Table of band gap, ionisation energy and electron affinity for films with (010) faces

All 14 films with (010) faces in the table were run through GPAW 26.7.0 with HSE06@PBE to obtain their band gap, ionisation energy and electron affinity. Structures were relaxed beforehand with PBEsol.

| crystal | crystal structure | film | band gap (eV) | ionisation energy (eV) | electron affinity (eV) |
|---|---|---|---|---|---|
| SnSiO4(010) | P2_1/c | 6.8 Å | 3.72 | 9.2 | 5.495 |
| NaLiS2(010) | C2/m | 11.4 Å | 2.21 | 5.4 | 3.231 |
| ZrHfO4(010) | Pmmn | 3.6 Å | 5.50 | 7.3 | 1.776 |
| LaTaO4(010) | Cmc2_1 | 7.3 Å | 5.23 | 7.6 | 2.360 |
| HfO2(010) | – | 8 Å, Hf at the surface | 3.35 | 4.9 | 1.559 |
| Cd2SnO4(010) | Pbam | 5.0 Å | 2.23 | 6.9 | 4.657 |
| CaZrS3(010) | Pnma | 3.7 Å | 3.42 | 6.9 | 3.437 |
| Ge4TeSeS2(010) | Cm | 9.9 Å | 1.11 | 5.0 | 3.870 |
| GaHO2(010) | Pnma | 4.5 Å | 4.57 | 9.9 | 5.291 |
| AlAsN2O(010) | Cc | 11.6 Å | 3.64 | 7.3 | 3.658 |
| MgZnO2(010) | – | 11 Å, Mg at the surface | 3.49 | 6.7 | 3.190 |
| Ge4Sn2Te3Se3(010) | Cm | 12.5 Å | 0.83 | 4.7 | 3.881 |
| LiHC2O2(010) | P-1 | 4.7 Å | 4.29 | 7.2 | 2.897 |
| TaInO4(010) | P2/c | 5.8 Å | 4.57 | 8.4 | 3.822 |

Sorting by band gap roughly sorts by ionisation energy as well, with a larger band gap usually meaning a higher ionisation energy. An exception is ZrHfO4(010) against SnSiO4(010). Its band gap is larger (5.50 eV against 3.72 eV), yet its ionisation energy is lower (7.3 eV against 9.2 eV). The 10 crystals that contain oxygen have a mean ionisation energy of 7.5 eV, against 5.5 eV for the rest.